Below are ionisation energy, electron affinity and band gap for 7 single layers that contain selenium. All values come from HSE06@PBE calculations run in GPAW. The crystal structures had been relaxed with LDA before these calculations.

```
crystal    ionisation energy (eV)  electron affinity (eV)  band gap (eV)
GaInSeS                      6.26                    3.89          2.364
WMo3Se2S6                    5.84                    3.46          2.385
WMoSeS3                      5.80                    3.43          2.366
BiSb3Se6                     5.62                    4.62          1.000
Sn2SeS                       4.26                    3.03          1.229
Sn4TeSe2S                    3.96                    3.25          0.717
Sn2TeSe                      3.86                    3.23          0.627
```

In general, the ionisation energy increases with the band gap, though not in every case. WMo3Se2S6 and GaInSeS go against this. WMo3Se2S6 has the larger band gap (2.385 eV against 2.364 eV), yet its ionisation energy, 5.84 eV, is lower than that of GaInSeS, 6.26 eV. Averaged over the 3 crystals that contain tin, the band gap is 0.858 eV. For the remaining crystals it is 2.029 eV.